Computed maximum shift of a host atom, outward shift of the neighbours and defect formation energy, tantalum vacancies

The unnamed code was used with PBE to calculate the maximum shift of a host atom, outward shift of the neighbours and defect formation energy of the 8 tantalum vacancies tabulated below.

```
crystal   crystal structure                                                                 defect  max. shift of a host atom (Å)  mean outward shift of neighbours (Å)  defect formation energy (eV)
Ta3Nb2C5               R-3m                             Ta vacancy (site 1 of 2), cell of 39 atoms                          0.102                                 0.042                          4.25
TaNb3P4                  Pm                                           Ta vacancy, cell of 31 atoms                          0.579                                -0.182                          2.11
TaW2                   Fmmm  Ta vacancy, −1.2% biaxial strain in the (001) plane, cell of 35 atoms                          0.117                                -0.037                          3.64
Ta5Ge3               I4/mcm                            Ta vacancy (11-fold site), cell of 31 atoms                          0.334                                -0.052                          2.02
HfTaC2                 R-3m                                           Ta vacancy, cell of 27 atoms                          0.107                                 0.098                          6.05
TaNbO5               P2_1/m                                           Ta vacancy, cell of 27 atoms                          1.263                                -0.108                         13.28
TaV2            cubic Laves                                           Ta vacancy, cell of 23 atoms                          0.077                                 0.046                          5.39
Ta2NbCN2                 Pm                             Ta vacancy (3-fold site), cell of 35 atoms                          0.194                                 0.137                          5.08
```

Across the set, outward shift of the neighbours ranges from -0.182 Å for the Ta vacancy in TaNb3P4 to 0.137 Å for the Ta vacancy in Ta2NbCN2. In most cases, the entries with a larger outward shift of the neighbours are those with a smaller maximum shift of a host atom. One counter-example is the Ta vacancy in Ta2NbCN2, whose outward shift of the neighbours of 0.137 Å is larger than the 0.042 Å of the Ta vacancy in Ta3Nb2C5. Even so, its maximum shift of a host atom is larger, at 0.194 Å compared with 0.102 Å. Defect energies are given for neutral defects, with atoms exchanged with the pure elements.